Formation energy, mean nearest-neighbour distance and minimum direct gap in crystals of space group P3m1

I ran r2SCAN+rVV10 calculations in VASP on 9 crystals of space group P3m1 to get their formation energy, mean nearest-neighbour distance and minimum direct gap. The table gives the results.

```
crystal	formation energy (eV/atom)	mean nearest-neighbour distance (Å)	minimum direct gap (eV)
W2TeS3	-0.6912	2.47	1.047
MgHfGe2O5	-2.1583	2.01	1.430
TiAsCl	-1.1130	2.51	1.171
AlBBiAs	0.1456	2.26	0.189
HfTiS4	-1.7090	2.48	0.776
Al3Sb2As	-0.3124	2.56	0.815
InAlN2	-0.8280	1.95	1.359
W4Te7Se	-0.1317	2.70	0.650
Al4GaInN6	-1.2412	1.91	1.834
```

I see the minimum direct gap and the formation energy moving in opposite directions in most cases: a crystal with a larger minimum direct gap usually has a lower formation energy. An exception I find is InAlN2, whose minimum direct gap (1.359 eV) is larger than that of HfTiS4 (0.776 eV) while its formation energy (−0.8280 eV/atom) is higher than that of HfTiS4 (−1.7090 eV/atom).